The table lists density of states near the Fermi level and maximum zone-centre phonon frequency without LO shift for 13 crystals that contain nitrogen. All values were calculated at the PBEsol level with VASP.

| crystal | structure | DOS within 0.2 eV of the Fermi level (states/eV per atom) | max. phonon at Γ, no LO shift (cm⁻¹) |
|---|---|---|---|
| HfTi2VN4 | Pmm2 | 0.533 | 734.8 |
| Mg2Ni3N | R-3m | 0.490 | 427.9 |
| Ti2MoCN2 | I4/mmm | 0.431 | 634.3 |
| Nb2VCN2 | P-6m2 | 0.420 | 695.0 |
| TiNb3CN3 | R3m | 0.391 | 698.5 |
| HfTiN2 | R3m | 0.381 | 556.1 |
| MoN | P6_3/mmc | 0.375 | 614.1 |
| WN | P6_3/mmc | 0.309 | 610.3 |
| Hf3C2N | I4/mmm | 0.190 | 634.6 |
| TiCrN2 | Pmm2 | 0.189 | 685.0 |
| Al4SbPN2 | Pmm2 | 0.144 | 592.9 |
| CdGeN2 | P3m1 | 0.126 | 818.6 |
| AlIn2AsN2 | Imm2 | 0.038 | 661.9 |

No clear dependence of density of states near the Fermi level on maximum zone-centre phonon frequency without LO shift is apparent in these data.